# Films that contain manganese: density of states near the Fermi level, maximum atomic spin moment and work function

This table covers 13 films that contain manganese. Its columns give the density of states near the Fermi level, maximum atomic spin moment and work function, computed with LDA using SIESTA 5.4.2. The atoms were not relaxed in these runs. That step had been done before, with PBE.

<table>
<tr><th>crystal</th><th>crystal structure</th><th>film</th><th>DOS within 0.2 eV of the Fermi level (states/eV per atom)</th><th>max. spin moment of an atom (μB)</th><th>work function (eV)</th></tr>
<tr><td>MnZnTe2(10-10)</td><td>P-3m1</td><td>14.2 Å</td><td>0.43</td><td>4.4</td><td>5.0</td></tr>
<tr><td>MnP(001)</td><td>Pnma</td><td>8.8 Å</td><td>0.74</td><td>2.2</td><td>5.0</td></tr>
<tr><td>Mn3AsP2(100)</td><td>–</td><td>8 Å, As at the surface</td><td>0.86</td><td>2.7</td><td>4.9</td></tr>
<tr><td>Mn3BP2(100)</td><td>–</td><td>8 Å, B at the surface</td><td>0.76</td><td>2.1</td><td>4.9</td></tr>
<tr><td>MnTe(10-10)</td><td>NiAs type</td><td>7.3 Å</td><td>0.71</td><td>4.0</td><td>4.8</td></tr>
<tr><td>MnZnPd4(010)</td><td>P2_1/m</td><td>6.2 Å</td><td>0.41</td><td>4.3</td><td>4.8</td></tr>
<tr><td>MnCoAs2(100)</td><td>Pmn2_1</td><td>6.9 Å</td><td>0.72</td><td>3.4</td><td>4.8</td></tr>
<tr><td>MnAlAu2(110)</td><td>Heusler</td><td>6.8 Å</td><td>0.50</td><td>4.1</td><td>4.8</td></tr>
<tr><td>MnNi2Sn(110)</td><td>Heusler</td><td>6.4 Å</td><td>0.62</td><td>4.0</td><td>4.6</td></tr>
<tr><td>Mn3Sn(0001)</td><td>P6_3/mmc</td><td>6.5 Å</td><td>1.51</td><td>2.6</td><td>4.5</td></tr>
<tr><td>MnFeNi2(100)</td><td>I-4m2</td><td>7.1 Å</td><td>1.12</td><td>3.9</td><td>4.2</td></tr>
<tr><td>Nb5Mn3Fe2(010)</td><td>–</td><td>11 Å, Fe at the surface</td><td>1.10</td><td>1.4</td><td>4.2</td></tr>
<tr><td>MnZn2Cu(110)</td><td>P4/mmm</td><td>3.8 Å</td><td>0.67</td><td>3.8</td><td>4.1</td></tr>
</table>

Put the density of states near the Fermi level next to the maximum atomic spin moment. Where the density of states near the Fermi level is higher, the maximum atomic spin moment is mostly smaller. Not every pair follows this. For MnFeNi2(100), the density of states near the Fermi level is 1.12 states/eV per atom, above the 0.74 states/eV per atom of MnP(001). But the maximum atomic spin moment of MnFeNi2(100) is 3.9 μB, which is larger than the 2.2 μB of MnP(001).

Likewise for Mn3Sn(0001) compared with Mn3BP2(100). The higher density of states near the Fermi level belongs to Mn3Sn(0001), with 1.51 states/eV per atom against 0.76 states/eV per atom. Its maximum atomic spin moment should then follow the tendency. Instead it is larger, with 2.6 μB against 2.1 μB for Mn3BP2(100). In the table, MnZnTe2(10-10) has the largest maximum atomic spin moment. That value is 4.4 μB. At the other end sits Nb5Mn3Fe2(010), with 1.4 μB. The density of states near the Fermi level of MnFeNi2(100) is 1.12 states/eV per atom. That of Nb5Mn3Fe2(010) is 1.10 states/eV per atom, nearly the same. But their maximum atomic spin moment values, 3.9 μB and 1.4 μB, are clearly apart.